We report calculated net spin moment per atom and lattice parameter a for 9 crystals with the spinel structure. Calculations used PBEsol in VASP.

```
crystal	net moment per atom (μB)	a (Å)
Ni2SiO4	0.57	8.0215
ZnCu2O4	0.48	8.2841
V2CuSe4	0.43	10.2667
Ti2FeO4	0.37	8.4034
Al2NiO4	0.29	8.0707
CdNi2O4	0.28	8.4502
AlRu2O4	0.14	8.3332
MgTi2O4	0.05	8.4306
FeAl2O4	0.00	8.1284
```

The data give no consistent trend linking net spin moment per atom to lattice parameter a.